Table of maximum atomic spin moment and maximum gap near the Fermi level for point defects in crystals that contain oxygen

This section records the maximum atomic spin moment and maximum gap near the Fermi level calculated for 17 point defects in crystals that contain oxygen. All values came from RPBE calculations carried out in VASP. The structures used here had previously been relaxed with PBEsol.

| crystal | crystal structure | defect | max. spin moment of an atom (μB) | max. gap near the Fermi level (eV) |
|---|---|---|---|---|
| ScAlO3 | R3 | Mn-doped, cell of 40 atoms | 3.567 | 1.33 |
| WO3 | P4/nmm | O interstitial, cell of 33 atoms | 1.465 | 0.21 |
| TaNbO5 | Pmc2_1 | Ta vacancy, cell of 27 atoms | 1.154 | 1.86 |
| Ta3NbO10 | Amm2 | Ta vacancy (site 1 of 3), cell of 27 atoms | 0.957 | 1.25 |
| ZrTi3O8 | C222 | Ti vacancy (site 2 of 2), cell of 35 atoms | 0.821 | 2.14 |
| Na3SbO3 | I-43m | Sb vacancy, cell of 27 atoms | 0.601 | 2.36 |
| SnSiO4 | P2 | 4.17% N | 0.512 | 1.60 |
| GeSnO4 | Cmmm | Ge vacancy, cell of 23 atoms | 0.477 | 1.59 |
| Al3NO3 | R-3m | N interstitial, cell of 29 atoms | 0.452 | 1.14 |
| GeO2 | P4_12_12 | F-doped, cell of 24 atoms | 0.341 | 1.94 |
| Al3InO6 | R3 | Al vacancy (site 2 of 3), cell of 39 atoms | 0.309 | 3.83 |
| Sc2O3 | Ia-3 | Sc interstitial, cell of 41 atoms | 0.252 | 3.44 |
| YTaSi2O8 | I-4m2 | Ta-on-Si antisite (site 2 of 2), cell of 36 atoms | 0.248 | 3.32 |
| MgZn2O3 | I-4m2 | Mg vacancy, −2.4% biaxial strain in the (001) plane, cell of 29 atoms | 0.213 | 1.68 |
| CaSiSnO5 | C2/c | Ga-doped, cell of 32 atoms | 0.175 | 3.40 |
| ScGa2InO6 | R3 | Hg-doped, cell of 40 atoms | 0.143 | 2.31 |
| SiCO4 | C222_1 | B-doped, cell of 24 atoms | 0.141 | 6.62 |

- The table showed a tendency for the maximum gap near the Fermi level to be smaller in crystals where the maximum atomic spin moment was larger.
- This tendency did not hold for the Ta vacancy in TaNbO5 and the N interstitial in Al3NO3. Although the Ta vacancy in TaNbO5 had the larger maximum atomic spin moment (1.154 μB against 0.452 μB), its maximum gap near the Fermi level of 1.86 eV was larger than the 1.14 eV of the N interstitial in Al3NO3.
- No crystal in the table exceeded B-doped SiCO4 in maximum gap near the Fermi level (6.62 eV), and none fell below the O interstitial in WO3 (0.21 eV).